## Computed maximum zone-centre phonon frequency without LO shift, minimum optical phonon frequency and mean nearest-neighbour distance for a set of crystals of four elements

Listed below are the maximum zone-centre phonon frequency without LO shift, minimum optical phonon frequency and mean nearest-neighbour distance of 11 crystals of four elements, as calculated using PET-OMat-S and the UPET code.

| crystal | structure | max. phonon at Γ, no LO shift (cm⁻¹) | min. optical phonon at Γ (cm⁻¹) | mean nearest-neighbour distance (Å) |
|---|---|---|---|---|
| Y4Ga3BN8 | Pm | 1606.65 | 29.66 | 1.9196 |
| TaNbZnO6 | P4_2nm | 838.19 | -51.82 | 2.0116 |
| HfTaSi8C10 | Cm | 827.58 | 122.58 | 1.9153 |
| Gd2MnAlO6 | R-3 | 698.18 | -580.37 | 1.9978 |
| ZrCrCN | P4/mmm | 597.88 | -184.12 | 2.1721 |
| MnFe2CoB2 | Cm | 560.05 | 137.70 | 2.1354 |
| In3BSbP3 | P3m1 | 475.35 | 28.65 | 2.4516 |
| In4SbP2N | Pmm2 | 452.32 | 40.22 | 2.4286 |
| Co5Ni3Si2Ge2 | Pmm2 | 413.14 | -92.48 | 2.3329 |
| CdCo6Cu2Si3 | Cmmm | 404.32 | 119.49 | 2.3859 |
| LiNd2AgP4 | P-4m2 | 397.99 | -267.48 | 2.7072 |

The maximum zone-centre phonon frequency without LO shift ranges from 397.99 cm⁻¹ for LiNd2AgP4 to 1606.65 cm⁻¹ for Y4Ga3BN8. For most of the crystals, a higher maximum zone-centre phonon frequency without LO shift goes together with a smaller mean nearest-neighbour distance. Not all crystals follow this pattern. The maximum zone-centre phonon frequency without LO shift is higher for In3BSbP3 (475.35 cm⁻¹) than for Co5Ni3Si2Ge2 (413.14 cm⁻¹), whereas the mean nearest-neighbour distance of In3BSbP3 (2.4516 Å) is larger than that of Co5Ni3Si2Ge2 (2.3329 Å). Separating the 3 crystals that contain nitrogen from the others gives mean values of the maximum zone-centre phonon frequency without LO shift of 885.62 cm⁻¹ and 576.85 cm⁻¹, respectively.

As is customary, an imaginary phonon frequency is given in the table as a negative value, which signals that the structure is not stable in its present form.